For 20 crystals that contain fluorine, the density and volume per atom were calculated with PBE using the unnamed plane-wave code and are given below. The mean atomic mass is not a calculated result but follows from the chemical formula.

| crystal | density (g/cm³) | volume per atom (Å³) | mean atomic mass (u) |
|---|---|---|---|
| Pb3F2 (P-3m1) | 8.69 | 25.2 | 132 |
| Ta2F (P-3m1) | 12.36 | 17.1 | 127 |
| TlF (Fmmm) | 8.54 | 21.7 | 112 |
| PbF2 (anatase) | 5.60 | 24.2 | 82 |
| La2SiF (P4/nmm) | 4.29 | 31.4 | 81 |
| SnBiF3 (cubic perovskite) | 6.28 | 20.4 | 77 |
| OsF3 (ReO3 type) | 6.27 | 16.4 | 62 |
| CdF2 (fluorite) | 6.07 | 13.7 | 50 |
| Co3F (Cu3Au type) | 6.91 | 11.8 | 49 |
| Cr4F (Fmmm) | 4.61 | 16.4 | 45 |
| V3F (R-3m) | 5.42 | 13.2 | 43 |
| Na2BrF (P4/mmm) | 2.79 | 21.5 | 36 |
| KF (P4mm) | 2.79 | 17.3 | 29 |
| MgF (rock salt) | 2.42 | 14.9 | 22 |
| NaF (Pmma) | 2.69 | 13.0 | 21 |
| NaF (P6_3/mmc) | 2.66 | 13.1 | 21 |
| Na6HF5 (P-3m1) | 2.46 | 13.1 | 19 |
| Na4HF3 (Pm-3m) | 2.36 | 13.2 | 19 |
| LiF3 (Im-3m) | 2.48 | 10.7 | 16 |
| LiF (zinc blende) | 2.07 | 10.4 | 13 |

A larger volume per atom mostly goes with a higher mean atomic mass. KF departs from this trend: its volume per atom of 17.3 Å³ exceeds the 13.7 Å³ of CdF2, yet its mean atomic mass of 29 u is lower than the 50 u of CdF2. Another counterexample involves MgF and Co3F. Although MgF has the larger volume per atom of the two (14.9 Å³ against 11.8 Å³), its mean atomic mass of 22 u is lower than the value of 49 u for Co3F.